# Computed band gap, Debye temperature and shear modulus for crystals that contain germanium

Here are the band gap, Debye temperature and shear modulus of 10 crystals that contain germanium. None of these values is taken from experiment: each comes from my own r2SCAN+rVV10 calculation in the unnamed code.

| crystal | band gap (eV) | elastic Debye temperature (K) | shear modulus (GPa) |
|---|---|---|---|
| ZrGe3O8 (Cmmm) | 2.70 | 705 | 126.2 |
| MgGeO3 (R-3) | 4.89 | 729 | 109.9 |
| MgZnGe2O6 (R3) | 3.83 | 626 | 91.2 |
| SiGe (wurtzite) | 0.61 | 477 | 63.5 |
| Ge2SeS (R-3m) | 0.00 | 381 | 52.1 |
| HfGeSn2O8 (Pm) | 2.36 | 380 | 46.5 |
| Ge3Sn (P-4m2) | 0.00 | 312 | 42.4 |
| Ge3Pb (P-4m2) | 0.00 | 242 | 31.6 |
| GeTe (R3m) | 0.51 | 236 | 28.6 |
| GeSn2Se2S (P3m1) | 0.29 | 228 | 22.5 |

I find the highest shear modulus for ZrGe3O8 (126.2 GPa) and the lowest for GeSn2Se2S (22.5 GPa). Crystals with a higher shear modulus mostly have a higher Debye temperature as well. The tendency does not hold for ZrGe3O8 and MgGeO3: although the shear modulus of ZrGe3O8 (126.2 GPa) is higher than that of MgGeO3 (109.9 GPa), the Debye temperature of ZrGe3O8 (705 K) is lower than that of MgGeO3 (729 K).